The following table contains density and mean nearest-neighbour distance for 11 crystals of two elements. The values were calculated with SIESTA at the PBE level. Unlike the other values, the mean atomic mass follows from the chemical formula. PBE usually gives volumes slightly above the measured values. The densities are accordingly slightly too low.

```
crystal   structure  mean atomic mass (u)  density (g/cm³)  mean nearest-neighbour distance (Å)
LiF        wurtzite                 12.97              2.0                                1.903
SiO2          Fd-3m                 20.03              1.9                                1.628
NaF        P6_3/mmc                 20.99              2.2                                2.288
CaSi2      I4_1/amd                 32.08              2.5                                2.577
CrN         WC type                 33.00              6.8                                2.021
VGe2           Pnma                 65.40              6.9                                2.590
PdRh3    Cu3Au type                103.79             12.0                                2.728
WSe3         P4/ncc                105.19              5.9                                2.374
AuMo3         Fm-3m                121.21             12.3                                2.773
Sn5Bi          R-3m                133.75              6.9                                3.168
Hg3As2        Pn-3m                150.32              9.2                                2.803
```

The mean nearest-neighbour distance is mostly larger where the density is higher. This tendency is not followed by PdRh3 and Sn5Bi. Although PdRh3 has the higher density (12.0 g/cm³ against 6.9 g/cm³), its mean nearest-neighbour distance is smaller (2.728 Å against 3.168 Å). The tendency is likewise not followed by CrN and CaSi2. The higher density is found for CrN (6.8 g/cm³, compared with 2.5 g/cm³ for CaSi2), while the mean nearest-neighbour distance of CrN, 2.021 Å, is smaller than that of CaSi2, 2.577 Å. The highest density in the table is found for AuMo3 (12.3 g/cm³), the lowest for SiO2 (1.9 g/cm³). Although CrN and Sn5Bi have almost equal densities, 6.8 g/cm³ and 6.9 g/cm³, their mean nearest-neighbour distances are clearly different, at 2.021 Å and 3.168 Å.